# Table of band gaps for crystals of space group C2

The table lists the band gaps of 10 crystals of space group C2, calculated with RPBE in Quantum ESPRESSO. The calculations used crystal structures that had been relaxed with PBEsol. The mean atomic mass is not a calculated result but follows directly from the chemical formula.

```json
[
  {"crystal": "HfTiZn2Cu4Se8", "band gap (eV)": 0.77, "mean atomic mass (u)": 78},
  {"crystal": "ZrHfTi2Si4Ge4", "band gap (eV)": 0.00, "mean atomic mass (u)": 64},
  {"crystal": "In5As3P2", "band gap (eV)": 0.15, "mean atomic mass (u)": 86},
  {"crystal": "In5Sb2As3", "band gap (eV)": 0.00, "mean atomic mass (u)": 104},
  {"crystal": "Mg2Zn3HgO6", "band gap (eV)": 0.78, "mean atomic mass (u)": 45},
  {"crystal": "Si2GeO6", "band gap (eV)": 4.99, "mean atomic mass (u)": 25},
  {"crystal": "Si2SnO6", "band gap (eV)": 3.60, "mean atomic mass (u)": 30},
  {"crystal": "HfTiSi2Ge2", "band gap (eV)": 0.00, "mean atomic mass (u)": 71},
  {"crystal": "ZrTiSi2Ge2", "band gap (eV)": 0.00, "mean atomic mass (u)": 57},
  {"crystal": "ZrSiGe2O8", "band gap (eV)": 4.69, "mean atomic mass (u)": 33}
]
```

For the 4 crystals that contain oxygen, the mean band gap is 3.52 eV. For the remaining crystals it is 0.15 eV. A higher mean atomic mass is mostly accompanied by a smaller band gap in this table. Although the mean atomic mass of HfTiZn2Cu4Se8 (78 u) is higher than that of ZrTiSi2Ge2 (57 u), the band gap of HfTiZn2Cu4Se8 (0.77 eV) is larger than that of ZrTiSi2Ge2 (0.00 eV).

The calculations give no information on the synthesizability of all of these crystals. Several exist only as computed structures.